**Crystals that contain oxygen and their calculated band gap and mean nearest-neighbour distance**

This table reports calculated band gap and mean nearest-neighbour distance for 8 crystals that contain oxygen. The calculations used r2SCAN+rVV10 in VASP 6.6.1. Mean atomic masses were determined from the formulas and are not computed results.

| crystal | structure | band gap (eV) | mean atomic mass (u) | mean nearest-neighbour distance (Å) |
|---|---|---|---|---|
| MgSO | R3m | 0.000 | 24.1 | 1.8755 |
| MgTiO3 | P4mm | 3.341 | 24.0 | 1.8797 |
| Nb2O5 | Cm | 2.981 | 38.0 | 1.9154 |
| RuO2 | rutile | 0.000 | 44.4 | 1.9303 |
| Ga3In3WO12 | R3 | 2.791 | 48.9 | 1.9445 |
| AlBiO3 | cubic perovskite | 2.060 | 56.8 | 2.0260 |
| SrMnO3 | cubic perovskite | 0.821 | 38.1 | 2.0522 |
| Ga2TeI2O | Pmm2 | 0.000 | 89.5 | 2.5391 |

The smallest mean nearest-neighbour distance in the table is that of MgSO (1.8755 Å), and the largest mean nearest-neighbour distance is that of Ga2TeI2O (2.5391 Å). For the majority of entries, a larger mean nearest-neighbour distance is accompanied by a higher mean atomic mass. The tendency does not hold for SrMnO3 relative to Ga3In3WO12: with 2.0522 Å against 1.9445 Å, SrMnO3 has the larger mean nearest-neighbour distance, but its mean atomic mass of 38.1 u is lower than that of Ga3In3WO12, 48.9 u.